## Debye temperature, elastic constant C13 and elastic constant C11 of crystals that contain tantalum

The table lists the Debye temperature, elastic constant C13 and elastic constant C11 of 14 crystals that contain tantalum, all calculated with r2SCAN in GPAW.

| crystal | structure | elastic Debye temperature (K) | C13 (GPa) | C11 (GPa) |
|---|---|---|---|---|
| TaSe4 | P4/mcc | 272 | 13 | 127.7 |
| TaCu | P4/mmm | 277 | 149 | 246.2 |
| TaAl | P4/mmm | 285 | 118 | 366.4 |
| HfTaGe2 | P4/mmm | 310 | 45 | 228.7 |
| HfTaSi2 | P4/mmm | 335 | 46 | 228.5 |
| TaAs | I4_1md | 366 | 127 | 308.6 |
| TaNbSi2 | P4/mmm | 392 | 50 | 257.9 |
| TaS | I4_1md | 397 | 145 | 348.3 |
| TaP | I4_1md | 441 | 135 | 371.5 |
| TaP | WC type | 451 | 157 | 305.8 |
| HfTaB2 | P4/mmm | 469 | 83 | 383.1 |
| HfTaC2 | P4/mmm | 580 | 126 | 572.3 |
| ZrTaC2 | P4/mmm | 643 | 122 | 541.6 |
| TaB2 | P6/mmm | 649 | 203 | 621.1 |

On the whole, the elastic constant C11 is higher where the Debye temperature is higher. TaNbSi2 and TaAl do not fit the pattern. With 392 K, TaNbSi2 has a higher Debye temperature than TaAl with 285 K, yet the elastic constant C11 of TaNbSi2 (257.9 GPa) is lower than that of TaAl (366.4 GPa).

The same holds for HfTaSi2 relative to TaCu. Its Debye temperature is higher (335 K against 277 K), while its elastic constant C11 is lower (228.5 GPa against 246.2 GPa). Moving down the group, the elastic constant C11 rises at some steps and falls at others (HfTaC2 572.3 GPa, HfTaSi2 228.5 GPa, HfTaGe2 228.7 GPa). Of the crystals in the table, TaB2 has the highest elastic constant C11, at 621.1 GPa, and TaSe4 the lowest, at 127.7 GPa.